Table lists 7 crystals that contain copper with density, density of states near the Fermi level and net spin moment per atom, calculated with r2SCAN in VASP.

| crystal | structure | density (g/cm³) | DOS within 0.2 eV of the Fermi level (states/eV per atom) | net moment per atom (μB) |
|---|---|---|---|---|
| Ba2MnCu2Se2O2 | I4/mmm | 6.36 | 0.080 | 0.5 |
| Zn2CdCuO4 | P3m1 | 6.02 | 0.192 | 0.1 |
| MgCdCu2O4 | Pm | 5.48 | 0.334 | 0.2 |
| Ti3Cu4 | I4/mmm | 6.86 | 0.381 | 0.1 |
| Hf2ZnCuO6 | R3 | 8.47 | 0.444 | 0.1 |
| Ba2NiCu2Se2O2 | I4/mmm | 6.53 | 0.453 | 0.1 |
| Al2Ni2Cu3Pt3 | Pm | 11.91 | 0.526 | 0.2 |

Al2Ni2Cu3Pt3 has the highest density of states near the Fermi level in the table, 0.526 states/eV per atom. Ba2MnCu2Se2O2 has the lowest, 0.080 states/eV per atom. In most rows a higher density of states near the Fermi level goes with a higher density. MgCdCu2O4 vs Ba2MnCu2Se2O2: the density of states near the Fermi level of MgCdCu2O4 is higher (0.334 states/eV per atom vs 0.080 states/eV per atom), its density lower (5.48 g/cm³ vs 6.36 g/cm³). Contrary to the trend.